The table below lists the change in volume per atom, substitution energy and distance to the site's neighbours of 9 point defects in crystals that contain arsenic, as calculated with PET-MAD-S 1.6 in UPET.

| crystal | crystal structure | defect | change in volume (%) | substitution energy (eV) | mean distance to neighbours (Å) |
|---|---|---|---|---|---|
| Ag3AsO4 | P-43n | Si-doped, cell of 32 atoms | -2.35 | -3.82 | 1.645 |
| Ta2Nb2AsP3 | C2 | Ti-doped, cell of 32 atoms | -0.21 | -0.72 | 2.543 |
| Al2Ga3As5 | R3m | Se-doped, cell of 40 atoms | 0.54 | -0.24 | 2.575 |
| Mg2CdAsP | P3m1 | Cu-doped, cell of 30 atoms | -2.17 | 0.34 | 2.477 |
| Al3Ga4As7 | Cm | Ge-doped, cell of 28 atoms | 0.32 | 1.36 | 2.467 |
| Ga2InAs2P | Imm2 | Si-doped, cell of 30 atoms | 0.52 | 1.51 | 2.448 |
| Th4AsP3 | Im-3m | Sn-doped, cell of 32 atoms | 1.53 | 1.92 | 3.200 |
| Mg2AsI | P3m1 | Au-doped, −0.75% biaxial strain in the (0001) plane, cell of 36 atoms | -0.25 | 2.02 | 2.488 |
| Al3In2As5 | Imm2 | Sn-doped, cell of 30 atoms | 1.78 | 2.09 | 2.674 |

Crystals with a larger distance to the site's neighbours mostly have a larger change in volume per atom as well. Compare Au-doped Mg2AsI with Si-doped Ga2InAs2P. The distance to the site's neighbours of Au-doped Mg2AsI is 2.488 Å, that of Si-doped Ga2InAs2P 2.448 Å, and yet the change in volume per atom of Au-doped Mg2AsI (-0.25 %) is smaller than that of Si-doped Ga2InAs2P (0.52 %). Looking down the column for change in volume per atom, we find the largest value for Sn-doped Al3In2As5 (1.78 %) and the smallest for Si-doped Ag3AsO4 (-2.35 %). Dividing the table into the 3 crystals that contain aluminium and those that do not gives mean change in volume per atom values of 0.88 % and -0.49 % respectively. These are neutral defects, and the energies quoted assume that atoms are exchanged with the pure elements.